This table collects the density of states near the Fermi level and substitution energy of 8 point defects in crystals that contain platinum. The values come from PBE calculations carried out in Quantum ESPRESSO 7.5.

| crystal | crystal structure | defect | DOS within 0.4 eV of the Fermi level (states/eV per atom) | substitution energy (eV) |
|---|---|---|---|---|
| Al3Pt2 | P-3m1 | Ga-doped, cell of 30 atoms | 0.2 | 0.691 |
| InPt5P | P4/mmm | Ga-doped, cell of 28 atoms | 0.3 | 0.207 |
| PdPtSi | half-Heusler | Al-doped, cell of 24 atoms | 0.4 | -0.367 |
| Al2Pt | antifluorite | Pb-doped, cell of 24 atoms | 0.4 | 1.899 |
| NiCu6Pt | P4/mmm | Ga-doped, cell of 32 atoms | 0.4 | -0.771 |
| NbAl3Pt2 | Pmc2_1 | Ga-doped, cell of 24 atoms | 0.5 | 0.813 |
| MgPtO2 | R-3m | Al-doped, cell of 28 atoms | 0.7 | -3.922 |
| Ni3Pt | Cu3Au type | Ag-doped, cell of 32 atoms | 1.5 | 1.066 |

Ag-doped Ni3Pt shows the highest density of states near the Fermi level of the set, 1.5 states/eV per atom, and Ga-doped Al3Pt2 the lowest, 0.2 states/eV per atom. Sorting by density of states near the Fermi level gives no consistent order in substitution energy. Defect energies are given for neutral defects, with atoms exchanged with the pure elements.